The table lists density and density of states near the Fermi level for 7 crystals of three elements, calculated with PBE in CP2K.

| crystal | structure | density (g/cm³) | DOS within 0.2 eV of the Fermi level (states/eV per atom) |
|---|---|---|---|
| VWGe4 | P4/mmm | 9.52 | 0.393 |
| NaTiO2 | R-3m | 3.98 | 0.534 |
| TiNbRu2 | P4/mmm | 9.26 | 0.800 |
| Zr4SiGe3 | Pmm2 | 5.92 | 0.349 |
| TaSO | Pmn2_1 | 8.05 | 0.438 |
| ZrV3C4 | R-3m | 6.07 | 0.504 |
| TiTaSi4 | F222 | 6.57 | 0.262 |

The highest density in the table belongs to VWGe4 (9.52 g/cm³), the lowest to NaTiO2 (3.98 g/cm³). In this set, density does not follow density of states near the Fermi level in any clear way.